**Table: volume per atom and density of crystals that contain cobalt**

The table lists the volume per atom and density of 10 crystals that contain cobalt, calculated with PET-OMAD-S in UPET 0.3.1. No calculation is needed for the mean atomic mass, which is fixed by the formula. Some of these crystals exist only on paper. Calculations of this kind do not tell whether all of them can be made.

| crystal | structure | volume per atom (Å³) | mean atomic mass (u) | density (g/cm³) |
|---|---|---|---|---|
| Be5Co | F-43m | 7.9 | 17.3 | 3.6 |
| Co2NiSi6 | P-3m1 | 12.6 | 38.3 | 5.1 |
| TiAlCoCu | P4mm | 12.6 | 49.3 | 6.5 |
| Co2PF | R-3m | 10.0 | 42.0 | 7.0 |
| HfCoNi2Si4 | Pm | 12.9 | 58.4 | 7.5 |
| Co2RuSi3 | P4/mmm | 11.1 | 50.5 | 7.6 |
| CoNi2AuSi4 | Pm | 12.8 | 60.7 | 7.9 |
| Zr4Co7Ge6 | Im-3m | 13.9 | 71.4 | 8.6 |
| CoPtTe2 | R-3m | 21.6 | 127.3 | 9.8 |
| TaCo2Ru | P4/mmm | 12.5 | 100.0 | 13.3 |

Across the table, CoPtTe2 is at the top end of the volume per atom range with 21.6 Å³, and Be5Co is at the bottom end with 7.9 Å³. Crystals with a higher mean atomic mass tend to have a larger volume per atom as well, though not without exception. Compare TaCo2Ru and HfCoNi2Si4: the mean atomic mass is 100.0 u for TaCo2Ru and 58.4 u for HfCoNi2Si4, so TaCo2Ru has the higher mean atomic mass. Its volume per atom is nevertheless smaller, at 12.5 Å³ against 12.9 Å³.